12 films that contain gallium with their ionisation energy, minimum direct gap and electron affinity, calculated with WC in GPAW 26.7.0. The structures used had been relaxed with PBE.

```
crystal           crystal structure    film  ionisation energy (eV)  minimum direct gap (eV)  electron affinity (eV)
GaInSbAs(11-20)                 R3m   6.6 Å                   4.739                    0.457                   4.510
GaInBiAs(11-20)                 R3m   8.9 Å                   4.491                    0.492                   3.999
GaInAsN(11-20)                  R3m   7.6 Å                   5.017                    0.653                   4.510
Ga3In2P5(100)                  Imm2   6.0 Å                   5.368                    0.842                   4.698
Ga3InAs4(010)                    Cm  10.4 Å                   5.064                    0.906                   4.159
Ga3SbAsP(11-20)                P3m1   8.2 Å                   4.916                    1.093                   3.985
GaAs(110)               zinc blende   8.2 Å                   4.927                    1.202                   3.846
GaN(110)                zinc blende   8.0 Å                   5.802                    1.564                   4.358
GaIn2SbP2(11-20)               P3m1   4.3 Å                   5.293                    1.679                   3.752
GaP(110)                zinc blende  11.7 Å                   5.317                    1.770                   4.136
Ga2AsP(11-20)                   R3m   4.0 Å                   5.462                    1.870                   3.705
Ga3AlN4(11-20)                 P3m1   6.4 Å                   5.941                    1.964                   3.977
```

Ionisation energy ranges from 4.491 eV for GaInBiAs(11-20) to 5.941 eV for Ga3AlN4(11-20). Mostly, a crystal with a larger minimum direct gap also has a higher ionisation energy. An exception is GaAs(110): its minimum direct gap is larger than that of Ga3In2P5(100) (1.202 eV against 0.842 eV), yet its ionisation energy is lower (4.927 eV against 5.368 eV). A further exception: although the minimum direct gap of Ga3SbAsP(11-20) (1.093 eV) is larger than that of GaInAsN(11-20) (0.653 eV), the ionisation energy of Ga3SbAsP(11-20) (4.916 eV) is lower than that of GaInAsN(11-20) (5.017 eV).